# A table of lattice parameter a, minimum optical phonon frequency, Drude plasma energy and c-axis product of resistivity and mean free path for crystals of space group P-6m2 that contain nitrogen

We calculated the lattice parameter a, minimum optical phonon frequency, Drude plasma energy and c-axis product of resistivity and mean free path of 11 crystals of space group P-6m2 that contain nitrogen with PBEsol, using the unnamed plane-wave code, and collect the results here.

| crystal | a (Å) | min. optical phonon at Γ (cm⁻¹) | Drude plasma energy (eV) | c-axis product of resistivity and mean free path (×10⁻¹⁶ Ω m²) |
|---|---|---|---|---|
| V2CN | 3.3911 | 306.7 | 5.2 | 4.2 |
| WMoN2 | 2.8462 | 119.0 | 7.8 | 4.7 |
| VRuN2 | 2.7670 | −165.7 | 5.1 | 6.5 |
| VWN2 | 2.8024 | 214.9 | 5.4 | 7.2 |
| HfTaN2 | 3.0174 | 116.6 | 4.5 | 7.9 |
| ZrNbN2 | 3.0418 | 167.4 | 4.3 | 8.1 |
| Ta2WN3 | 2.9029 | 118.2 | 4.5 | 16.1 |
| NbMo2CN2 | 2.8939 | 173.9 | 4.2 | 16.7 |
| HfGeN2 | 3.1233 | −257.1 | 2.0 | 34.6 |
| TiWN2 | 2.8424 | 227.8 | 1.9 | 73.3 |
| Nb2MoCN2 | 2.9317 | 162.8 | 3.0 | 108.1 |

Of all the crystals listed, Nb2MoCN2 has the largest c-axis product of resistivity and mean free path (108.1 ×10⁻¹⁶ Ω m²) and V2CN the smallest (4.2 ×10⁻¹⁶ Ω m²). Crystals with a larger c-axis product of resistivity and mean free path mostly have a lower Drude plasma energy, though the trend is not strict. One exception is WMoN2, with a c-axis product of resistivity and mean free path of 4.7 ×10⁻¹⁶ Ω m² and a Drude plasma energy of 7.8 eV, compared with V2CN, with a c-axis product of resistivity and mean free path of 4.2 ×10⁻¹⁶ Ω m² and a Drude plasma energy of 5.2 eV. Its c-axis product of resistivity and mean free path is larger, but its Drude plasma energy is higher. A word on reading the phonon table: frequencies are imaginary wherever a negative number is shown, and that tells us the structure is unstable in this form.